Calculated maximum atomic spin moment, gap between filled and empty levels and substitution energy of sulfur-doped crystals

We compute the maximum atomic spin moment, gap between filled and empty levels and substitution energy of 8 sulfur-doped crystals with r2SCAN, using the unnamed plane-wave code, and collect the results in the table below.

| crystal | crystal structure | defect | max. spin moment of an atom (μB) | gap between filled and empty levels (eV) | substitution energy (eV) |
|---|---|---|---|---|---|
| MgVO3 | Cmcm | S-doped, cell of 40 atoms | 0.95 | 1.273 | 3.45 |
| CaV2O5 | Pmmn | S-doped, cell of 32 atoms | 0.94 | 0.655 | 3.20 |
| MgF2 | rutile | S-doped, cell of 24 atoms | 0.53 | 1.527 | 6.99 |
| LiF | rock salt | S-doped, cell of 54 atoms | 0.48 | 0.000 | 8.07 |
| ZnI2 | – | S-doped, sheet, cell of 36 atoms | 0.46 | 0.754 | 1.44 |
| Th2BrN2Cl | P2_1/m | S-doped, cell of 24 atoms | 0.42 | 0.000 | 2.13 |
| GaAlP2 | R3m | S-doped, cell of 28 atoms | 0.28 | 0.132 | 0.15 |
| SrN6 | Fddd | S-doped, cell of 42 atoms | 0.19 | 1.516 | 1.14 |

The largest maximum atomic spin moment belongs to S-doped MgVO3 (0.95 μB) and the smallest maximum atomic spin moment to S-doped SrN6 (0.19 μB). A larger maximum atomic spin moment mostly goes with a higher substitution energy in this set. S-doped MgVO3 and S-doped LiF illustrate a departure: the maximum atomic spin moment is 0.95 μB for S-doped MgVO3 and 0.48 μB for S-doped LiF, but the substitution energy of S-doped MgVO3 (3.45 eV) is lower than that of S-doped LiF (8.07 eV).

The defects here are neutral. Their energies assume that atoms are exchanged with the pure elements.